# Computed electronic permittivity, mean nearest-neighbour distance and density of crystals that contain thorium

Below are the electronic permittivity, mean nearest-neighbour distance and density of 15 crystals that contain thorium. All values come from r2SCAN calculations run in the unnamed code.

| crystal | electronic relative permittivity | mean nearest-neighbour distance (Å) | density (g/cm³) |
|---|---|---|---|
| ThSO (P4/nmm) | 6.705 | 2.5957 | 8.7 |
| Th2SN2 (I4/mmm) | 7.362 | 2.5356 | 8.8 |
| ThCs2F6 (P-62m) | 2.413 | 2.4899 | 5.8 |
| ThRb2F6 (P-62m) | 2.289 | 2.4439 | 5.5 |
| ThK2F6 (P-62m) | 2.259 | 2.4062 | 4.9 |
| ThO2 (rutile) | 4.012 | 2.3239 | 8.4 |
| ThNa2F6 (P-62m) | 2.292 | 2.2661 | 5.6 |
| ThZr2O6 (P-31m) | 4.338 | 2.1300 | 6.6 |
| ThLi2N2 (P-3) | 6.314 | 2.1075 | 7.0 |
| ThSn2O6 (P-31m) | 3.926 | 2.0998 | 7.5 |
| ThCN (C2/m) | 6.550 | 1.9922 | 8.4 |
| ThTi2O6 (C2/m) | 5.051 | 1.9371 | 6.1 |
| ThGeO4 (I4_1/a) | 4.111 | 1.8726 | 8.0 |
| ThGeO4 (I4_1/amd) | 3.724 | 1.8572 | 7.1 |
| ThSiO4 (I4_1/amd) | 3.506 | 1.7604 | 6.7 |

At 7.362, the electronic permittivity of Th2SN2 is the highest in the set. The electronic permittivity of ThK2F6, 2.259, is the lowest. Ranked by density, the crystals largely follow the same ranking in electronic permittivity, but the match is not exact. Compare ThO2 and ThLi2N2: the density is 8.4 g/cm³ for ThO2 and 7.0 g/cm³ for ThLi2N2, so ThO2 has the higher density. Its electronic permittivity is nevertheless lower, at 4.012 against 6.314.